## Calculated Poisson's ratio and elastic constant C11 for crystals that contain indium

The Poisson's ratio and elastic constant C11 of 16 crystals that contain indium were calculated with PET-OMat-S, using UPET, and are collected in the table.

| crystal | Poisson's ratio | C11 (GPa) |
|---|---|---|
| Al2InN3 (P-3m1) | 0.2328 | 407.3 |
| Ga3InP4 (P3m1) | 0.2498 | 125.7 |
| GaIn3Br3 (Pm-3m) | 0.2538 | 72.3 |
| InB2AsP2 (P3m1) | 0.2707 | 147.4 |
| AlIn4As3P2 (R3m) | 0.2720 | 97.8 |
| In3As2P (I-4m2) | 0.2721 | 94.4 |
| Sc2Ga2InN5 (R-3m) | 0.2746 | 357.4 |
| GaIn2B2P5 (R3m) | 0.2847 | 116.9 |
| In4CdP4Se (R3m) | 0.2875 | 97.7 |
| Al4In4Sb5As3 (P3m1) | 0.2904 | 76.4 |
| NbIn2Ni9 (P4/mmm) | 0.3051 | 243.2 |
| LiIn2Ir (Heusler) | 0.3394 | 117.3 |
| VInC2 (R3m) | 0.3605 | 213.0 |
| In2TeS (R-3m) | 0.3747 | 68.7 |
| In2NiS4 (spinel) | 0.3771 | 101.3 |
| InNiAu2 (P4/mmm) | 0.3952 | 154.7 |

The Poisson's ratio of InNiAu2, 0.3952, is the highest Poisson's ratio in the set. At the other end lies Al2InN3, with 0.2328. Sorting the crystals by elastic constant C11 does not produce any clear ordering in Poisson's ratio. Averaged over the 3 crystals that contain nickel, the Poisson's ratio is 0.3591. For the remaining crystals, the mean is 0.2895. Calculations of this kind do not establish whether all of these crystals can be made, and some of them exist only on paper.